# Calculated band gap and electron affinity for films that contain magnesium

This table covers 7 films that contain magnesium. Its columns hold the band gap and electron affinity, which we obtain from r2SCAN+D4 calculations in the unnamed code.

```
crystal         crystal structure    film  band gap (eV)  electron affinity (eV)
MgCdHg3S5(100)               Imm2   8.3 Å           1.44                     4.6
MgF2(110)                  rutile  16.4 Å           6.96                     2.3
MgCdS2(11-20)                P3m1   8.1 Å           3.01                     3.6
MgO(11-20)               wurtzite   8.3 Å           3.73                     2.1
Mg3ZnO4(110)               P4/mmm  10.6 Å           3.08                     1.8
Mg2Zn3Te5(010)                R3m   4.4 Å           3.16                     2.7
MgZnO2(110)                P4/mmm   8.5 Å           1.89                     2.7
```

The electron affinity is largest for MgCdHg3S5(100) and smallest for Mg3ZnO4(110): 4.6 eV against 1.8 eV. On the whole, the crystals with the larger band gap have the smaller electron affinity. MgF2(110) and Mg3ZnO4(110) break the tendency. The band gap is larger for MgF2(110) (6.96 eV, against 3.08 eV), while the electron affinity is larger for MgF2(110) (2.3 eV, against 1.8 eV).